Formation energy and band gap on the k-point mesh for a set of crystals that contain cadmium

For this exercise we took 18 crystals that contain cadmium and calculated their formation energy and band gap on the k-point mesh with PBE+U, using VASP. The results are in the table. A gap below 0.1 eV counts as zero.

```
crystal               formation energy (eV/atom)  gap on the k-point mesh (eV)
Ta2Cd2NiO8 (C2/c)                         -2.408                          2.73
RbCdNiF6 (Imma)                           -2.411                          1.91
BaCr6Cd2O12 (P-6)                         -2.210                          1.81
Mg2CdCo2O5 (P1)                           -1.949                          1.75
V2CdO4 (I4_1/a)                           -2.244                          1.65
Cd2Co2OF6 (I4_1/amd)                      -2.233                          1.50
V2MnCdO6 (Pc)                             -2.150                          1.21
VCdCuO4 (Cmcm)                            -1.736                          1.18
V4CdO10 (C2/m)                            -2.235                          0.99
Cd2FeGeO5 (P4/nmm)                        -1.682                          0.29
La2GdCd2As6 (C2/m)                        -0.863                          0.00
NdEu2Cd11 (Immm)                          -0.250                          0.00
Ca2Cr3CdO9 (P2_1/m)                       -2.297                          0.00
Ba2EuCd3O6 (P6_322)                       -2.066                          0.00
Cr2CdAs2O10 (Fddd)                        -1.752                          0.00
Mn4CdCoO8 (F-43m)                         -1.782                          0.00
Cr3CdNi8O16 (P-4m2)                       -1.428                          0.00
EuCd9Ni2 (P6/mmm)                         -0.087                          0.00
```

- Next we compared the band gap on the k-point mesh with the formation energy. Crystals with a larger band gap on the k-point mesh mostly had a lower formation energy, though not in every case.
- Not all crystals followed this. Compared with Ca2Cr3CdO9, Mg2CdCo2O5 had a larger band gap on the k-point mesh, 1.75 eV against 0.00 eV, and still a higher formation energy, -1.949 eV/atom against -2.297 eV/atom.
- We split the table into two groups. The 3 crystals that contain europium had a mean band gap on the k-point mesh of 0.00 eV, and the rest had a mean of 1.00 eV.

We should add that not every crystal in this list is known to be makeable. Calculations like ours do not show this, and some of the crystals exist only on paper.